What follows is a table of 9 crystals with the rock-salt structure with their Fermi velocity, volume per atom and maximum zone-centre phonon frequency without LO shift. None of the values is measured. All were calculated at the PBEsol level using the unnamed code.

| crystal | mean Fermi velocity (×10⁵ m/s) | volume per atom (Å³) | max. phonon at Γ, no LO shift (cm⁻¹) |
|---|---|---|---|
| LaTe | 6.36 | 32.6 | 156.2 |
| LaSe | 6.72 | 27.3 | 187.7 |
| LaS | 7.19 | 24.5 | 267.9 |
| YSe | 8.50 | 23.0 | 213.1 |
| InAs | 8.49 | 22.5 | 122.4 |
| GaAs | 9.69 | 18.6 | 127.3 |
| ZnSe | 4.91 | 18.3 | 82.5 |
| AlAs | 7.57 | 18.0 | 194.6 |
| TaB | 6.36 | 11.9 | 601.6 |

The volume per atom spans from 11.9 Å³ for TaB up to 32.6 Å³ for LaTe. Between the volume per atom and the maximum zone-centre phonon frequency without LO shift there is no clear relation in this table. If we change only one element and move it down its group, the volume per atom rises at each step: LaS 24.5 Å³, LaSe 27.3 Å³, LaTe 32.6 Å³.